The table below lists mean nearest-neighbour distance and ionisation energy for 9 sheets that contain germanium, all calculated at the PBE level with CP2K.

| crystal | mean nearest-neighbour distance (Å) | ionisation energy (eV) |
|---|---|---|
| GeSn3S8 | 2.55 | 7.0 |
| GeSnS4 | 2.49 | 6.6 |
| CdGeI4 | 3.05 | 6.2 |
| HgGeI4 | 3.06 | 6.2 |
| ZnGeI4 | 2.93 | 6.0 |
| GeAsSe | 2.43 | 5.5 |
| GeSnSb4Se8 | 2.84 | 5.4 |
| GeSnC2 | 1.92 | 4.7 |
| Ge2TeSe | 2.62 | 4.6 |

The largest mean nearest-neighbour distance in the table belongs to HgGeI4, at 3.06 Å, and the smallest to GeSnC2, at 1.92 Å. Here, mean nearest-neighbour distance seems unrelated to ionisation energy.